**Values of mean nearest-neighbour distance, formation energy and density for crystals that contain mercury**

This table contains calculated mean nearest-neighbour distance, formation energy and density for 9 crystals that contain mercury. Method: PBE. Code: VASP. The mean atomic mass is not a calculated result. It follows from the chemical formula. With PBE, volumes tend to come out slightly too large, and densities slightly too low.

<table>
<tr><th>crystal</th><th>structure</th><th>mean atomic mass (u)</th><th>mean nearest-neighbour distance (Å)</th><th>formation energy (eV/atom)</th><th>density (g/cm³)</th></tr>
<tr><td>RbHg4As3</td><td>P4/mmm</td><td>139</td><td>2.911</td><td>-0.01</td><td>8.37</td></tr>
<tr><td>HgTe</td><td>P3_221</td><td>164</td><td>2.744</td><td>-0.11</td><td>8.08</td></tr>
<tr><td>SrHg2Si2</td><td>I4/mmm</td><td>109</td><td>2.752</td><td>-0.16</td><td>7.70</td></tr>
<tr><td>Hg3Pb3Se4S2</td><td>P4mm</td><td>134</td><td>2.833</td><td>-0.25</td><td>8.36</td></tr>
<tr><td>CdHgAsCl</td><td>P3m1</td><td>106</td><td>2.637</td><td>-0.27</td><td>5.54</td></tr>
<tr><td>Mg2HgAsP</td><td>P3m1</td><td>71</td><td>2.701</td><td>-0.33</td><td>5.52</td></tr>
<tr><td>Zn2Cd3Hg3Se8</td><td>Cmm2</td><td>106</td><td>2.577</td><td>-0.47</td><td>6.20</td></tr>
<tr><td>SrHgPCl</td><td>Pmm2</td><td>89</td><td>2.755</td><td>-0.97</td><td>5.00</td></tr>
<tr><td>HgSiO3</td><td>C2/m</td><td>55</td><td>1.843</td><td>-1.53</td><td>7.54</td></tr>
</table>

- The formation energy ranges from -1.53 eV/atom for HgSiO3 to -0.01 eV/atom for RbHg4As3.
- The table shows a broad positive relation between formation energy and mean atomic mass: a higher formation energy usually accompanies a higher mean atomic mass.
- Counter to this, RbHg4As3 combines a higher formation energy than HgTe (-0.01 eV/atom against -0.11 eV/atom) with a lower mean atomic mass (139 u against 164 u).